**Volume per atom, degree of spin polarisation near the Fermi level, density and density of states near the Fermi level of crystals that contain iron**

Calculations with PBEsol in VASP 6.6.1 gave volume per atom, degree of spin polarisation near the Fermi level, density and density of states near the Fermi level for 16 crystals that contain iron, as tabulated below.

<table>
<tr><th>crystal</th><th>structure</th><th>volume per atom (Å³)</th><th>degree of spin polarisation (%)</th><th>density (g/cm³)</th><th>DOS within 0.2 eV of the Fermi level (states/eV per atom)</th></tr>
<tr><td>FeAu</td><td>R-3m</td><td>14.5</td><td>69.2</td><td>14.5</td><td>0.92</td></tr>
<tr><td>FeNi6Pt</td><td>Pmm2</td><td>11.2</td><td>69.3</td><td>11.2</td><td>1.25</td></tr>
<tr><td>MnFe2PtGe2</td><td>P3m1</td><td>13.1</td><td>20.3</td><td>10.7</td><td>0.79</td></tr>
<tr><td>FeCoNi3Pd3</td><td>P-4m2</td><td>12.2</td><td>74.4</td><td>10.3</td><td>1.25</td></tr>
<tr><td>Fe5Co3NiPt</td><td>P4mm</td><td>11.4</td><td>61.4</td><td>10.3</td><td>0.87</td></tr>
<tr><td>Fe3Co2Pd</td><td>P4/mmm</td><td>11.7</td><td>57.6</td><td>9.3</td><td>0.69</td></tr>
<tr><td>Fe3Co7</td><td>Amm2</td><td>10.6</td><td>35.3</td><td>9.1</td><td>1.26</td></tr>
<tr><td>FeSn2</td><td>I4/mcm</td><td>18.1</td><td>25.4</td><td>9.0</td><td>0.54</td></tr>
<tr><td>GdFe2Ge2</td><td>I4/mmm</td><td>15.7</td><td>33.1</td><td>8.8</td><td>1.00</td></tr>
<tr><td>Mn2FeCo</td><td>Immm</td><td>10.7</td><td>33.8</td><td>8.7</td><td>1.36</td></tr>
<tr><td>YNbFe4</td><td>F-43m</td><td>13.9</td><td>20.9</td><td>8.1</td><td>0.88</td></tr>
<tr><td>TiFeSb</td><td>half-Heusler</td><td>16.9</td><td>64.8</td><td>7.4</td><td>1.16</td></tr>
<tr><td>FeNiB2</td><td>I-4m2</td><td>7.8</td><td>51.6</td><td>7.3</td><td>0.60</td></tr>
<tr><td>La2TiFeSe6</td><td>Fm-3m</td><td>22.3</td><td>36.0</td><td>6.4</td><td>0.60</td></tr>
<tr><td>Mn2FeO3</td><td>P-3m1</td><td>9.9</td><td>7.4</td><td>6.0</td><td>0.67</td></tr>
<tr><td>Fe3SeO6</td><td>R3</td><td>10.6</td><td>18.8</td><td>5.4</td><td>1.00</td></tr>
</table>

Across these crystals, density of states near the Fermi level and volume per atom vary without a clear connection. Of the crystals, 4 contain nickel. Their volume per atom averages 10.7 Å³, against 14.0 Å³ for the remainder. The largest volume per atom in the table belongs to La2TiFeSe6 at 22.3 Å³, the smallest to FeNiB2 at 7.8 Å³.